For 8 crystals of space group I4/mcm we calculated the formation energy, mean nearest-neighbour distance and minimum direct gap with PBEsol, using SIESTA, and collected the results in the table below.

| crystal | formation energy (eV/atom) | mean nearest-neighbour distance (Å) | minimum direct gap (eV) |
|---|---|---|---|
| RbBa4Sb3O | -1.45 | 2.858 | 1.0 |
| Ba4NaSb3O | -1.45 | 2.838 | 0.9 |
| ScInO3 | -2.07 | 2.111 | 1.6 |
| SrMnO3 | -2.59 | 2.037 | 0.4 |
| CaTiO3 | -3.39 | 2.036 | 2.3 |
| ScGaO3 | -2.53 | 1.972 | 2.6 |
| YAlO3 | -3.48 | 1.966 | 3.6 |
| ScAlO3 | -3.28 | 1.911 | 2.7 |

As a rule, the mean nearest-neighbour distance is smaller where the minimum direct gap is larger. This is a tendency, not a strict law. Compare RbBa4Sb3O with SrMnO3. Although RbBa4Sb3O has the larger minimum direct gap (1.0 eV, against 0.4 eV), its mean nearest-neighbour distance of 2.858 Å is larger than the 2.037 Å of SrMnO3.